The table lists the mean nearest-neighbour distance, effective electron mass and density of 15 crystals that contain selenium, calculated with HSE06+D3 in VASP 6.6.1.

```
crystal              mean nearest-neighbour distance (Å)  electron mass (mₑ)  density (g/cm³)
Bi2TeSe2 (R-3m)                                    2.928                0.15            7.555
InBiSe3 (R3m)                                      2.776                0.18            6.815
Bi3Sb3Te3Se4S2 (P1)                                2.777                0.15            6.611
In2TeSe (P-3m1)                                    2.738                0.12            5.454
As2Se3 (C2/m)                                      2.456                0.16            5.320
SnSeS (P3m1)                                       2.614                0.36            5.067
SiSe2 (CdI2 type)                                  2.444                0.32            4.768
Al2Se5 (C2/m)                                      2.404                0.28            4.149
SeCO (R3m)                                         1.340                1.39            2.310
PH2SeC8F3 (P-1)                                    1.347                3.82            2.225
H2SeC10O2F4 (P-1)                                  1.315                1.04            2.191
H4SeCN2 (P2_12_12)                                 1.158                1.21            2.132
H4SeCN2 (Pmc2_1)                                   1.160                1.77            2.126
H4SeCN2 (Pnma)                                     1.160                1.37            2.095
H4SeC7 (Pbca)                                      1.227                2.66            1.947
```

Crystals with a higher density mostly have a smaller effective electron mass. An exception: PH2SeC8F3, with density 2.225 g/cm³, has an effective electron mass of 3.82 mₑ, while H4SeCN2 (Pnma), with density 2.095 g/cm³, has 1.37 mₑ. So PH2SeC8F3 has the higher density, but its effective electron mass is larger. Of all entries, PH2SeC8F3 has the largest effective electron mass, at 3.82 mₑ, and In2TeSe the smallest, at 0.12 mₑ. The mean effective electron mass is 1.89 mₑ among the 7 crystals that contain carbon and 0.21 mₑ among the rest. The density hardly separates PH2SeC8F3 (2.225 g/cm³) from H2SeC10O2F4 (2.191 g/cm³). Their effective electron mass does: 3.82 mₑ against 1.04 mₑ.